The table holds calculated maximum gap near the Fermi level, change in volume per atom and distance to the site's neighbours for 8 point defects in crystals that contain sulfur. All runs used PBE+D3 in CP2K.

| crystal | crystal structure | defect | max. gap near the Fermi level (eV) | change in volume (%) | mean distance to neighbours (Å) |
|---|---|---|---|---|---|
| CuBS2 | I-42d | Ge-doped, cell of 32 atoms | 0.847 | 5.0 | 2.3585 |
| K2SnAs2S6 | P-3 | 5.56% Cl | 0.731 | 2.3 | 2.7678 |
| Sb2S3 | R-3m | Cl-doped, −0.5% biaxial strain in the (0001) plane, cell of 35 atoms | 0.401 | 1.4 | 3.0304 |
| Cu3AsS4 | Pmn2_1 | Cl-doped, cell of 32 atoms | 1.033 | 1.3 | 2.4896 |
| Sn2SeS3 | C2/m | 8.33% As | 0.254 | 0.7 | 2.7564 |
| ZnS | zinc blende | 25% P | 1.992 | 0.6 | 2.3081 |
| Bi2Sb2Se3S3 | Pm | 8.33% P | 0.964 | -0.8 | 2.6989 |
| HgS | P3_221 | Zn-doped, cell of 24 atoms | 0.976 | -2.0 | 2.3405 |

ZnS with 25% P has the largest maximum gap near the Fermi level here (1.992 eV), while Sn2SeS3 with 8.33% As has the smallest (0.254 eV). The maximum gap near the Fermi level and the distance to the site's neighbours tend to move in opposite directions in this table. I note an exception in K2SnAs2S6 with 5.56% Cl and Sn2SeS3 with 8.33% As. The maximum gap near the Fermi level is 0.731 eV for K2SnAs2S6 with 5.56% Cl and 0.254 eV for Sn2SeS3 with 8.33% As, and the distance to the site's neighbours is 2.7678 Å and 2.7564 Å, so the distance to the site's neighbours of K2SnAs2S6 with 5.56% Cl is larger.